Listed below are 13 films with (11-20) faces together with their electron affinity and band gap, as obtained from calculations with PBEsol in CP2K 2026.2. The crystal structures had been relaxed with r2SCAN beforehand.

| crystal | crystal structure | film | electron affinity (eV) | band gap (eV) |
|---|---|---|---|---|
| AlGaAsN(11-20) | R3m | 5.4 Å | 4.79 | 0.259 |
| AlGaIn3P5(11-20) | R3m | 6.1 Å | 4.79 | 0.645 |
| In3P2N(11-20) | P3m1 | 7.9 Å | 4.60 | 0.706 |
| Al2SbAs(11-20) | P3m1 | 12.5 Å | 3.86 | 0.954 |
| SnPbTeSe(11-20) | R3m | 4.4 Å | 3.58 | 1.075 |
| Si5Sn(11-20) | P3m1 | 8.0 Å, H-capped | 3.49 | 1.158 |
| MgZnO2(11-20) | R3m | 8.1 Å | 3.78 | 1.737 |
| MgCdTe2(11-20) | R3m | 6.9 Å | 3.56 | 1.927 |
| MgZnTe2(11-20) | P3m1 | 8.8 Å | 3.38 | 2.219 |
| Si3Sn(11-20) | P3m1 | 4.0 Å, H-capped | 2.73 | 2.772 |
| KLuS2(11-20) | R-3m | 4.0 Å | 2.41 | 2.882 |
| LiNbO3(11-20) | R3c | 7.7 Å | 4.38 | 2.904 |
| RbSrCO3F(11-20) | P-6m2 | 13.2 Å | 1.60 | 3.633 |

With a band gap of 2.882 eV, KLuS2(11-20) is nearly matched by LiNbO3(11-20) (2.904 eV) in this respect, yet the electron affinity differs markedly, being 2.41 eV for KLuS2(11-20) and 4.38 eV for LiNbO3(11-20). In general, the electron affinity is smaller where the band gap is larger. The trend does not hold for all pairs. The band gap of LiNbO3(11-20) is larger than that of Si5Sn(11-20) (2.904 eV against 1.158 eV), but its electron affinity is larger (4.38 eV against 3.49 eV). Averaged over the 3 crystals that contain aluminium, the electron affinity is 4.48 eV. The average for the other crystals is 3.35 eV.